### Calculated minimum direct gaps for crystals that contain aluminium

VASP 6.6.1 calculations with LAK gave the minimum direct gaps of the 13 crystals that contain aluminium set out in the table. Before these calculations, all structures were relaxed with PBEsol. The mean atomic mass given in the table is simply taken from the formula of each crystal.

| crystal | mean atomic mass (u) | minimum direct gap (eV) |
|---|---|---|
| Sc2Al3In2N7 (Cm) | 36 | 3.4 |
| Al2O3 (C2/m) | 20 | 6.0 |
| Al2Ga3InN6 (R3) | 38 | 2.9 |
| Y2Sc2Al3N7 (Cm) | 32 | 2.1 |
| Al3Ga2SbAs4 (R3m) | 64 | 0.9 |
| Al3BiAs2 (I-4m2) | 73 | 1.3 |
| La2ScAlN4 (R3m) | 51 | 0.7 |
| Al3BiO6 (R3) | 39 | 3.5 |
| Al2InP3 (I-4m2) | 44 | 2.5 |
| Y2AlGa2N5 (R-3m) | 41 | 2.2 |
| Y3AlN4 (Pm-3m) | 44 | 0.4 |
| ScAl3O6 (R3) | 22 | 6.1 |
| BaAl2SnO6 (R32) | 41 | 1.0 |

Taken across the table, the crystals with the higher mean atomic mass mostly show the smaller minimum direct gap. It does not hold for Al3BiAs2 against Y3AlN4: mean atomic mass 73 u against 44 u, but minimum direct gap 1.3 eV against 0.4 eV, so the minimum direct gap of Al3BiAs2 is larger.

The minimum direct gap is largest for ScAl3O6 (6.1 eV) and smallest for Y3AlN4 (0.4 eV). Averaged over the 4 crystals that contain oxygen, the minimum direct gap is 4.2 eV. For the remainder the average is 1.8 eV.

A caution: some of these crystals exist only on paper, and calculations like these cannot show whether they can be made.